## Band gap, density and volume per atom across crystals of three elements

This table covers 7 crystals of three elements. Their band gap, density and volume per atom were calculated in GPAW 26.7.0 at the LDA+U level.

```
crystal         structure  band gap (eV)  density (g/cm³)  volume per atom (Å³)
FeH2O2              P-3m1            1.7              3.9                 7.676
ScFeO3               P4mm            2.4              4.3                11.586
NiH2O2              P-3m1            3.4              4.4                 7.049
YVO4             I4_1/amd            3.2              4.4                12.688
LiNiO2             P4/mmm            0.0              5.5                 7.403
LaTiO3   cubic perovskite            0.0              6.7                11.674
LaAlO3   cubic perovskite            3.5              6.7                10.527
```

No clear link between volume per atom and density appears in these data. Mean atomic mass over volume per atom gives the density. Taking the mass in u and the volume in Å³, one multiplies by 1.6605 to obtain g/cm³. With almost equal volumes per atom, 11.586 Å³ for ScFeO3 and 11.674 Å³ for LaTiO3, the two still differ clearly in density: 4.3 g/cm³ against 6.7 g/cm³.